A table of degree of spin polarisation near the Fermi level, maximum atomic spin moment, density of states near the Fermi level and mean nearest-neighbour distance for crystals that contain germanium

We calculated the degree of spin polarisation near the Fermi level, maximum atomic spin moment, density of states near the Fermi level and mean nearest-neighbour distance of 12 crystals that contain germanium with rev-vdW-DF2, using VASP. The results are shown in the table below.

```
crystal            degree of spin polarisation (%)  max. spin moment of an atom (μB)  DOS within 0.2 eV of the Fermi level (states/eV per atom)  mean nearest-neighbour distance (Å)
MnGeO2 (C2/m)                                   17                               4.1                                                      0.234                                2.055
MnGeSeS (Pm)                                     6                               4.3                                                      0.240                                2.570
CuGeO3 (Pmma)                                   42                               0.6                                                      0.249                                1.811
MnGeO2 (P4mm)                                    3                               3.5                                                      0.315                                2.001
Cr2GePbO6 (P4mm)                               100                               2.1                                                      0.408                                1.912
CuGeO2 (Cm)                                     51                               0.3                                                      0.429                                1.942
MnIn2GeTe5 (P3m1)                               11                               3.9                                                      0.435                                2.872
MnGe2Te4 (R3m)                                  26                               3.3                                                      0.440                                2.763
VGe2SbTe5 (P3m1)                                91                               2.1                                                      0.445                                2.876
MnGa2GeTe5 (P3m1)                                5                               3.5                                                      0.477                                2.753
CoGe (CsCl type)                                45                               0.8                                                      0.749                                2.529
V2Ge2Te5 (P-3m1)                                95                               2.0                                                      0.846                                2.822
```

Among these crystals, the degree of spin polarisation near the Fermi level is highest for Cr2GePbO6, where it reaches 100 %. It is lowest for MnGeO2 (P4mm), at 3 %. Comparing any two crystals in the table, the one with the larger maximum atomic spin moment will usually have the lower degree of spin polarisation near the Fermi level. This is a general pattern rather than a rule without exceptions. One exception is given by Cr2GePbO6 and CuGeO3, with values of maximum atomic spin moment of 2.1 μB and 0.6 μB and values of degree of spin polarisation near the Fermi level of 100 % and 42 %. Here the crystal with the larger maximum atomic spin moment, Cr2GePbO6, has the higher degree of spin polarisation near the Fermi level. Let us look at one more case that does not follow the pattern. For MnGeO2 (C2/m) the maximum atomic spin moment is 4.1 μB and for MnGeO2 (P4mm) it is 3.5 μB, so MnGeO2 (C2/m) has the larger maximum atomic spin moment. Even so, its degree of spin polarisation near the Fermi level of 17 % is higher than the value of 3 % for MnGeO2 (P4mm). It helps to compare groups. Among the 6 crystals that contain manganese, the degree of spin polarisation near the Fermi level averages 11 %, whereas the remaining crystals average 71 %.